Listed below are 9 films with (100) faces, each with its maximum atomic spin moment, density of states near the Fermi level and mean nearest-neighbour distance, all calculated with PBEsol as implemented in the unnamed code.

| crystal | crystal structure | film | max. spin moment of an atom (μB) | DOS within 0.2 eV of the Fermi level (states/eV per atom) | mean nearest-neighbour distance (Å) |
|---|---|---|---|---|---|
| Sr2FeCuSO3(100) | P4/nmm | 9.6 Å | 3.488 | 0.3 | 2.1364 |
| Mg3Fe3Br2F10(100) | – | 10 Å, Br at the surface | 3.366 | 0.6 | 2.0695 |
| Fe4Ni(100) | C2/m | 11.5 Å | 2.736 | 1.1 | 2.3803 |
| Co4Pd2Pt(100) | – | 10 Å, Pt at the surface | 1.947 | 1.1 | 2.4625 |
| CoCu3Ag(100) | – | 7 Å, Ag at the surface | 1.559 | 0.9 | 2.4635 |
| FeMoSi2(100) | P2_1 | 9.3 Å | 1.494 | 0.8 | 2.3429 |
| Co2Si(100) | Pnma | 9.6 Å | 1.381 | 1.1 | 2.2763 |
| Fe2BiAs3(100) | – | 10 Å, Bi at the surface | 1.284 | 0.7 | 2.3614 |
| VO2(100) | – | 11 Å, O at the surface | 0.975 | 0.5 | 1.8399 |

In general, the mean nearest-neighbour distance increases with the density of states near the Fermi level, although the correspondence is not strict. Fe4Ni(100) departs from this trend. Its density of states near the Fermi level is higher than that of CoCu3Ag(100) (1.1 states/eV per atom against 0.9 states/eV per atom), yet its mean nearest-neighbour distance is smaller (2.3803 Å against 2.4635 Å).

A similar exception is presented by Co2Si(100) and Fe2BiAs3(100). Of the two, Co2Si(100) has the higher density of states near the Fermi level (1.1 states/eV per atom and 0.7 states/eV per atom, respectively), while its mean nearest-neighbour distance of 2.2763 Å is nonetheless smaller than the value of 2.3614 Å obtained for Fe2BiAs3(100). CoCu3Ag(100) stands at the upper end of the range, with a mean nearest-neighbour distance of 2.4635 Å, and VO2(100) at the lower end, with 1.8399 Å.